The table below lists the transverse speed of sound and density of 7 crystals of space group Amm2, all calculated with PBEsol in VASP.

\begin{tabular}{lrr}
\hline
crystal & transverse speed of sound (km/s) & density (g/cm³) \\
\hline
Si5Ge3 & 4.04 & 3.55 \\
MgTaVO6 & 2.17 & 4.15 \\
Sr3CaZn2N4 & 2.92 & 4.53 \\
CsRbAg4I6 & 1.05 & 5.16 \\
AlIn3O4 & 2.17 & 5.40 \\
Cd4Te3Se & 1.57 & 5.79 \\
Zr2NiPt & 2.15 & 10.31 \\
\hline
\end{tabular}

Where the transverse speed of sound is higher, the density is mostly lower. Zr2NiPt and CsRbAg4I6 go against this tendency. Zr2NiPt has the higher transverse speed of sound (2.15 km/s against 1.05 km/s), yet its density is higher than that of CsRbAg4I6: 10.31 g/cm³ compared with 5.16 g/cm³. Si5Ge3 tops the list for transverse speed of sound with 4.04 km/s, while CsRbAg4I6 comes last with 1.05 km/s. AlIn3O4 and Zr2NiPt have nearly the same transverse speed of sound, 2.17 km/s and 2.15 km/s, but clearly different densities: 5.40 g/cm³ and 10.31 g/cm³.